The table covers 10 crystals of space group I-42d. Its columns give the cohesive energies, as calculated with PBEsol in VASP 6.6.1. The calculations used structures relaxed beforehand with r2SCAN. The mean atomic mass comes from the formula alone, not from the calculations.

<table>
<tr><th>crystal</th><th>cohesive energy (eV/atom)</th><th>mean atomic mass (u)</th></tr>
<tr><td>LiAlS2</td><td>4.34</td><td>24.5</td></tr>
<tr><td>AgPN2</td><td>4.58</td><td>41.7</td></tr>
<tr><td>SnSe2</td><td>3.45</td><td>92.2</td></tr>
<tr><td>CuBS2</td><td>4.79</td><td>34.6</td></tr>
<tr><td>SnS2</td><td>3.74</td><td>60.9</td></tr>
<tr><td>NaPN2</td><td>4.71</td><td>20.5</td></tr>
<tr><td>LiAlO2</td><td>5.81</td><td>16.5</td></tr>
<tr><td>AgAsN2</td><td>3.79</td><td>52.7</td></tr>
<tr><td>LiBS2</td><td>4.62</td><td>20.5</td></tr>
<tr><td>CuPN2</td><td>4.96</td><td>30.6</td></tr>
</table>

Crystals with a higher cohesive energy mostly have a lower mean atomic mass. The tendency does not hold for CuPN2 and LiBS2. The cohesive energy of CuPN2 is higher: 4.96 eV/atom against 4.62 eV/atom. But its mean atomic mass is higher: 30.6 u against 20.5 u. CuBS2 and LiAlS2 likewise depart from the pattern. Although CuBS2 has a higher cohesive energy (4.79 eV/atom versus 4.34 eV/atom), its mean atomic mass is higher (34.6 u versus 24.5 u).